Crystals that contain selenium: band gaps

For 10 crystals that contain selenium, the band gaps shown below come from calculations with r2SCANh, run in the unnamed plane-wave code. These values rest on structures that had already been relaxed with a different method, r2SCAN. Of all the numbers in the table, only the mean atomic mass is fixed by the formula instead of calculated.

| crystal | structure | band gap (eV) | mean atomic mass (u) |
|---|---|---|---|
| PtPb3Te2Se2 | Pm | 0.57 | 153.73 |
| Ge8Te4SeS3 | R-3m | 0.58 | 79.16 |
| SnPb3Te2Se2 | Pm | 1.00 | 144.18 |
| Cd2TeSe | I-42d | 1.53 | 107.85 |
| ZnCdSeS | Pmm2 | 2.05 | 72.21 |
| Zn2TeSe | I-42d | 2.31 | 84.33 |
| LiTaCu2Se4 | P-42m | 2.33 | 78.86 |
| MgCdSeS | Pmm2 | 2.73 | 61.94 |
| Mg2Zn2SeS3 | P3m1 | 3.06 | 44.32 |
| Mg2TeSe | I-42d | 3.50 | 63.80 |

As a rule, the mean atomic mass falls as the band gap rises in this table. Cd2TeSe and Ge8Te4SeS3 go against this tendency. Cd2TeSe has the larger band gap (1.53 eV against 0.58 eV), yet its mean atomic mass is higher than that of Ge8Te4SeS3: 107.85 u compared with 79.16 u. The 3 crystals that contain magnesium have a mean band gap of 3.10 eV, the others one of 1.48 eV.